Crystals of space group I4/mmm, calculated bulk modulus, elastic constant C33 and elastic constant C13

The bulk modulus, elastic constant C33 and elastic constant C13 given here for 8 crystals of space group I4/mmm were calculated, with MACE-MPA-0 as the method and MACE as the code.

| crystal | bulk modulus (GPa) | C33 (GPa) | C13 (GPa) |
|---|---|---|---|
| TiTaGe | 153.2 | 309.77 | 103.8 |
| Mn2FeCo2 | 154.6 | 246.03 | 122.5 |
| Rb2Li2Br2O | 17.0 | 29.08 | 3.5 |
| Sc2Ga2As3N | 92.2 | 168.49 | 50.6 |
| Si | 78.7 | 169.07 | 52.8 |
| Li2PbSb2O7 | 108.5 | 117.46 | 69.6 |
| Sr2AlO4 | 101.0 | 160.49 | 70.0 |
| Ba2PdPbO4 | 76.5 | 86.21 | 39.0 |

In most cases, the crystal with the higher elastic constant C13 also has the higher bulk modulus. An example that does not fit is Si, whose elastic constant C13 (52.8 GPa) is higher than that of Sc2Ga2As3N (50.6 GPa), although its bulk modulus (78.7 GPa) is lower than that of Sc2Ga2As3N (92.2 GPa). The highest elastic constant C13 belongs to Mn2FeCo2, at 122.5 GPa. The lowest belongs to Rb2Li2Br2O, at 3.5 GPa. Splitting the table helps here: 4 crystals contain oxygen, with a mean elastic constant C13 of 45.5 GPa, while the other crystals average 82.4 GPa.